Calculated values of distance to the site's neighbours and change in volume per atom are given below for 11 point defects in crystals that contain selenium. All were obtained with PBEsol using VASP.

| crystal | crystal structure | defect | mean distance to neighbours (Å) | change in volume (%) |
|---|---|---|---|---|
| Cd4TeSe2S | P3m1 | In-doped, cell of 32 atoms | 2.64 | 1.2 |
| Mg2Zn2SeS3 | P3m1 | Cl-doped, +1.6% biaxial strain in the (0001) plane, cell of 32 atoms | 2.58 | 0.6 |
| SnSe2O6 | Pa-3 | Ge-doped, cell of 36 atoms | 1.90 | -4.4 |
| Te4Se5 | P1 | 6.25% I | 2.91 | 1.2 |
| Zn3CdSeS3 | P3m1 | Mg-doped, +3% biaxial strain in the (0001) plane, cell of 32 atoms | 2.47 | 0.4 |
| Cr2CdSe4 | spinel | Cl-doped, cell of 28 atoms | 2.61 | 0.6 |
| Cu3Ag2Se4 | P-43m | Mg-doped, cell of 36 atoms | 2.44 | 0.0 |
| Ag2Se | P2_12_12_1 | Hg-doped, cell of 24 atoms | 3.00 | 1.4 |
| Cd3TeSe2 | P2_1 | Sb-doped, cell of 24 atoms | 2.73 | 1.4 |
| GaAgSe2 | I-42d | Hg-doped, cell of 32 atoms | 2.62 | 1.3 |
| Hg2TeSe | R3m | Cu-doped, cell of 28 atoms | 2.46 | -3.1 |

The change in volume per atom is mostly larger where the distance to the site's neighbours is larger. This tendency is not followed by Te4Se5 with 6.25% I and Hg-doped GaAgSe2. Although Te4Se5 with 6.25% I has the larger distance to the site's neighbours (2.91 Å against 2.62 Å), its change in volume per atom is smaller (1.2 % against 1.3 %). The distance to the site's neighbours ranges from 1.90 Å for Ge-doped SnSe2O6 to 3.00 Å for Hg-doped Ag2Se. The change in volume per atom is 0.0 % for Mg-doped Cu3Ag2Se4 and -3.1 % for Cu-doped Hg2TeSe, a clear difference, even though the distance to the site's neighbours is almost the same (2.44 Å and 2.46 Å).